# Crystals of space group I4/mcm that contain bromine compared by formation energy, lattice parameter c and volume per atom

Here we compare 9 crystals of space group I4/mcm that contain bromine. We calculate their formation energy, lattice parameter c and volume per atom with r2SCAN, using VASP.

| crystal | formation energy (eV/atom) | c (Å) | volume per atom (Å³) |
|---|---|---|---|
| TlPbBr3 | -1.11 | 11.841 | 38.08 |
| KSn2Br5 | -1.25 | 14.684 | 32.44 |
| Cs3MgBr5 | -2.07 | 15.630 | 40.47 |
| Cs3CdBr5 | -1.84 | 16.006 | 41.27 |
| Cs3ZnBr5 | -1.87 | 15.214 | 39.59 |
| KGe2Br5 | -1.05 | 14.222 | 30.95 |
| Cs3CoBr5 | -1.74 | 15.198 | 39.55 |
| Cs3MnBr5 | -1.92 | 15.565 | 40.34 |
| KPb2Br5 | -1.43 | 14.474 | 32.18 |

Where the volume per atom is larger, the lattice parameter c tends to be larger too. TlPbBr3 and KPb2Br5 break the tendency. The volume per atom is larger for TlPbBr3 (38.08 Å³, against 32.18 Å³), while the lattice parameter c is smaller for TlPbBr3 (11.841 Å, against 14.474 Å). In the series KGe2Br5 14.222 Å, KSn2Br5 14.684 Å, KPb2Br5 14.474 Å, one element moves down a group, but the lattice parameter c neither rises nor falls all the way.